Below are volume per atom, density and formation energy of 6 crystals of two elements. None of the values is measured. They were computed in VASP 6.6.1 with PBE. The mean atomic mass column needs no calculation. The formula alone fixes it.

```json
[
  {"crystal": "NaBr (P6_3/mmc)", "volume per atom (Å³)": 33.1, "density (g/cm³)": 2.58, "mean atomic mass (u)": 51.4, "formation energy (eV/atom)": -1.62},
  {"crystal": "Pb5C3 (Pmm2)", "volume per atom (Å³)": 23.8, "density (g/cm³)": 9.34, "mean atomic mass (u)": 134.0, "formation energy (eV/atom)": 1.27},
  {"crystal": "Si3P4 (P6_3/m)", "volume per atom (Å³)": 21.8, "density (g/cm³)": 2.27, "mean atomic mass (u)": 29.7, "formation energy (eV/atom)": 0.08},
  {"crystal": "Ni3Bi4 (C2/m)", "volume per atom (Å³)": 21.5, "density (g/cm³)": 11.16, "mean atomic mass (u)": 144.6, "formation energy (eV/atom)": 0.01},
  {"crystal": "VPt2 (Immm)", "volume per atom (Å³)": 14.7, "density (g/cm³)": 16.62, "mean atomic mass (u)": 147.0, "formation energy (eV/atom)": -0.56},
  {"crystal": "Cu3Sn (P6_3/mmc)", "volume per atom (Å³)": 14.7, "density (g/cm³)": 8.76, "mean atomic mass (u)": 77.3, "formation energy (eV/atom)": 0.00}
]
```

No pair of crystals breaks the match between the order by density and the order by mean atomic mass. At the top of the density range is VPt2, with 16.62 g/cm³. At the bottom is Si3P4, with 2.27 g/cm³.